### Point defects in crystals that contain phosphorus: change in volume per atom and maximum atomic spin moment

We calculate the change in volume per atom and maximum atomic spin moment of 13 point defects in crystals that contain phosphorus with PBEsol in the unnamed plane-wave code and collect the values in the table below.

| crystal | crystal structure | defect | change in volume (%) | max. spin moment of an atom (μB) |
|---|---|---|---|---|
| Mg2PN3 | Cmc2_1 | 12.5% Sb | 4.9 | 0.17 |
| Li2PNO2 | Cmc2_1 | Sn-doped, cell of 36 atoms | 5.6 | 0.19 |
| KPH2O4 | Fdd2 | Ge-doped, cell of 32 atoms | 4.2 | 0.20 |
| GaP | wurtzite | 6.25% Se | 1.7 | 0.22 |
| CdGeP2 | I-42d | Ta-doped, cell of 32 atoms | 0.8 | 0.37 |
| ZnSnP2 | I-42d | W-doped, cell of 32 atoms | -1.2 | 0.83 |
| ZrFe4P2 | P4_2/mnm | As-doped, cell of 28 atoms | 2.0 | 1.12 |
| SrRuP2O8 | C2/m | As-doped, cell of 36 atoms | 1.3 | 1.16 |
| BaMn2P2 | I4/mmm | Se-doped, cell of 25 atoms | 0.7 | 1.37 |
| MnNiP | P-62m | C-doped, cell of 27 atoms | -1.6 | 2.18 |
| CuPN2 | I-42d | Fe-doped, cell of 32 atoms | 0.1 | 2.43 |
| Cr5P4I4 | P3m1 | Br-doped, cell of 26 atoms | -0.3 | 2.49 |
| Al4SbP3 | R3m | Fe-doped, cell of 32 atoms | -1.0 | 2.90 |

The table shows a tendency for the maximum atomic spin moment to decrease as the change in volume per atom increases. Se-doped BaMn2P2 and W-doped ZnSnP2 go against this tendency: Se-doped BaMn2P2 has the larger change in volume per atom (0.7 % against -1.2 %), yet its maximum atomic spin moment is larger (1.37 μB against 0.83 μB). As-doped ZrFe4P2 and Ta-doped CdGeP2 form one more exception. As-doped ZrFe4P2 has the larger change in volume per atom, 2.0 % against 0.8 %, but the maximum atomic spin moment of As-doped ZrFe4P2, at 1.12 μB, is larger than the 0.37 μB we find for Ta-doped CdGeP2. Sn-doped Li2PNO2 has the largest change in volume per atom in the table, 5.6 %, and C-doped MnNiP the smallest, -1.6 %. Averaged over the 3 crystals that contain oxygen, the change in volume per atom is 3.7 %. The remaining crystals average 0.6 %.